Sheets that contain tellurium and their calculated energy above the bulk and mean nearest-neighbour distance

The following table holds calculated values. It gives the energy above the bulk and mean nearest-neighbour distance for 6 sheets that contain tellurium. The calculations used PBE+D3 in VASP.

| crystal | form | energy above the bulk (J/m²) | mean nearest-neighbour distance (Å) |
|---|---|---|---|
| Cu2TeS | 2 layers | 0.810 | 2.376 |
| Sb2TeSe2 | 3 layers | 0.392 | 2.922 |
| BiTeCl | 4 layers | 0.368 | 2.983 |
| BiSbTe3 | 3 layers | 0.368 | 3.074 |
| Bi2Te3 | 3 layers | 0.358 | 3.114 |
| Bi2Te2Se | 3 layers | 0.338 | 3.068 |

In most cases, the crystal with the larger mean nearest-neighbour distance has the lower energy above the bulk. Compare BiSbTe3 with Bi2Te2Se. The mean nearest-neighbour distance is larger for BiSbTe3 (3.074 Å against 3.068 Å). The energy above the bulk is higher for BiSbTe3 (0.368 J/m² against 0.338 J/m²). This runs against the tendency. The mean nearest-neighbour distance ranges from 2.376 Å for Cu2TeS to 3.114 Å for Bi2Te3.